This section reports calculated maximum atomic spin moment and density of states near the Fermi level for 11 films that contain vanadium. All values come from r2SCAN calculations carried out in VASP 6.6.1. The crystal structures were relaxed beforehand with PBEsol, a different method from the one used for the values here.

```
crystal         crystal structure                    film  max. spin moment of an atom (μB)  DOS within 0.2 eV of the Fermi level (states/eV per atom)
VO2(100)                 P4_2/mnm                   6.8 Å                              1.54                                                       0.34
VRh2Sn(100)                I4/mmm                   4.0 Å                              0.84                                                       0.80
VMo2Si5Ge(010)                 Cm                   9.0 Å                              1.57                                                       0.49
Nb3V2Rh5(101)                   –  11 Å, V at the surface                              2.04                                                       0.77
VC(11-20)                 WC type                   5.6 Å                              0.68                                                       0.54
V4GaS8(001)                 F-43m                  14.4 Å                              1.45                                                       0.13
VGeSn(010)                   Fdd2                   4.5 Å                              0.45                                                       0.65
Zr2VN3(010)                  Immm                   8.9 Å                              1.95                                                       0.36
TiVO4(100)                P-42_1m                   4.6 Å                              0.94                                                       0.25
TaVN(100)                  P4/nmm                   6.1 Å                              1.56                                                       0.48
VAlO3(0001)                   R-3                   9.1 Å                              1.81                                                       0.62
```

Of the crystals listed, Nb3V2Rh5(101) has the largest maximum atomic spin moment, at 2.04 μB, and VGeSn(010) the smallest maximum atomic spin moment, at 0.45 μB. There is no evident trend linking the maximum atomic spin moment to the density of states near the Fermi level across these entries.